## Substitution energy and density of states near the Fermi level in indium-doped crystals that contain carbon

GPAW calculations with PBEsol provided the substitution energy and density of states near the Fermi level of the 9 indium-doped crystals that contain carbon in the table.

| crystal | crystal structure | defect | substitution energy (eV) | DOS within 0.4 eV of the Fermi level (states/eV per atom) |
|---|---|---|---|---|
| Si4GeC3 | Amm2 | In-doped, cell of 32 atoms | -0.21 | 0.081 |
| SiGe6C | P3m1 | In-doped, cell of 32 atoms | 0.91 | 0.147 |
| Ge7C | P3m1 | In-doped, cell of 32 atoms | 0.97 | 0.165 |
| Cr2AlC | P6_3/mmc | In-doped, cell of 32 atoms | 0.99 | 0.872 |
| Si4GeC | P3m1 | In-doped, −2% biaxial strain in the (0001) plane, cell of 24 atoms | 1.10 | 0.206 |
| NbSiC2 | R3m | In-doped, cell of 28 atoms | 1.43 | 0.367 |
| SiGe2C | P-4m2 | In-doped, cell of 32 atoms | 1.45 | 0.194 |
| TaSiC2 | P6_3mc | In-doped, cell of 32 atoms | 1.75 | 0.305 |
| MoC | NiAs type | In-doped, cell of 36 atoms | 4.48 | 0.380 |

Where the substitution energy is higher, the density of states near the Fermi level is mostly higher too. Contrary to this tendency, the density of states near the Fermi level of In-doped SiGe2C (0.194 states/eV per atom) is lower than that of In-doped Cr2AlC (0.872 states/eV per atom), even though the substitution energy of In-doped SiGe2C (1.45 eV) is higher than that of In-doped Cr2AlC (0.99 eV). The highest and lowest values of the substitution energy are those of In-doped MoC (4.48 eV) and In-doped Si4GeC3 (-0.21 eV). Energies are for neutral defects. Atoms removed from or added to the crystal are taken from or returned to the pure elements.